### Table of density, bulk modulus and mean nearest-neighbour distance for crystals of the NiAs type

Below are the density, bulk modulus and mean nearest-neighbour distance for 6 crystals of the NiAs type. All values were calculated with optB88-vdW using CP2K 2026.2.

```
crystal  density (g/cm³)  bulk modulus (GPa)  mean nearest-neighbour distance (Å)
AuSi               10.03                99.7                               2.6618
TaN                14.98               328.6                               2.2346
PdGe                8.36               111.1                               2.6111
PdTe                8.49                92.2                               2.8581
AuBi               12.48                74.0                               2.9423
NbN                 8.24               308.7                               2.2189
```

At the top of the range of bulk modulus is TaN with 328.6 GPa. At the bottom is AuBi with 74.0 GPa. On the whole, the bulk modulus is lower where the mean nearest-neighbour distance is larger. Against this tendency, TaN has a larger mean nearest-neighbour distance than NbN (2.2346 Å against 2.2189 Å) and still a higher bulk modulus (328.6 GPa against 308.7 GPa).